## Computed values: surface energy and mean nearest-neighbour distance of films with (111) faces

Below you will find 10 films with (111) faces. Their surface energy and mean nearest-neighbour distance were calculated with PET-MAD-S 1.6, and UPET was the program used.

```
crystal,crystal structure,film,surface energy (J/m²),mean nearest-neighbour distance (Å)
Cs2SeBr6(111),Fm-3m,18.5 Å,0.084,2.8611
BaCl2(111),fluorite,8.5 Å,0.231,3.1471
BaF2(111),fluorite,10.8 Å,0.371,2.6479
YSn3(111),Cu3Au type,10.7 Å,0.452,3.1347
Ac3La(111),Cu3Au type,6.3 Å,0.611,3.6557
Cd3Pd(111),Cu3Au type,9.6 Å,0.736,2.8569
Al(111),fcc,14.0 Å,1.012,2.8244
HfIr3(111),Cu3Au type,9.1 Å,2.702,2.7101
TaCo3(111),Cu3Au type,8.4 Å,3.063,2.4792
Mo(111),bcc,8.1 Å,3.345,2.5797
```

The highest surface energy belongs to Mo(111), at 3.345 J/m². At the other end sits Cs2SeBr6(111), whose surface energy of 0.084 J/m² is the lowest in the table. Next, compare surface energy and mean nearest-neighbour distance. In this table, a higher surface energy usually goes along with a smaller mean nearest-neighbour distance. Looking closely, Ac3La(111) and Cs2SeBr6(111) do not fit the pattern. The surface energy is 0.611 J/m² for Ac3La(111) and 0.084 J/m² for Cs2SeBr6(111), while the mean nearest-neighbour distance is 3.6557 Å for Ac3La(111) and 2.8611 Å for Cs2SeBr6(111), so the mean nearest-neighbour distance of Ac3La(111) is larger.